The calculations cover 8 point defects in crystals that contain mercury. They were run with PET-MAD-S 1.6 in UPET. The table collects the resulting outward shift of the neighbours and defect formation energy.

| crystal | crystal structure | defect | mean outward shift of neighbours (Å) | defect formation energy (eV) |
|---|---|---|---|---|
| ZnCd2HgSe4 | P3m1 | Zn vacancy, cell of 31 atoms | −0.06 | 3.200 |
| Cd2HgSeS2 | P3m1 | Hg-on-Cd antisite (next to 4 S), cell of 24 atoms | 0.02 | 1.198 |
| ZnHg4Te5 | R3m | Te vacancy (site 2 of 5), cell of 29 atoms | −0.16 | 1.572 |
| Zn3Hg2SeS4 | R3m | Se-on-S antisite (next to 1 Hg and 3 Zn), cell of 30 atoms | 0.08 | 0.102 |
| Cu2HgSnSe4 | I-42m | Se vacancy, cell of 31 atoms | −0.35 | 1.759 |
| CdHgSeS | R3m | Hg-on-Cd antisite, cell of 28 atoms | 0.02 | 1.068 |
| LaHg | CsCl type | Hg vacancy, cell of 31 atoms | −0.03 | 1.633 |
| Hg3Te2Br2 | I2_13 | Br vacancy, cell of 27 atoms | 0.37 | 1.432 |

Crystals with a larger outward shift of the neighbours mostly have a lower defect formation energy. This is a tendency, not a strict rule. Compare the Br vacancy in Hg3Te2Br2 with the Hg-on-Cd antisite in CdHgSeS. The outward shift of the neighbours of the Br vacancy in Hg3Te2Br2 is larger, 0.37 Å against 0.02 Å. But the defect formation energy of the Br vacancy in Hg3Te2Br2 is higher, 1.432 eV against 1.068 eV. Each defect is neutral. The reference for its energy is exchange of atoms with the pure elements.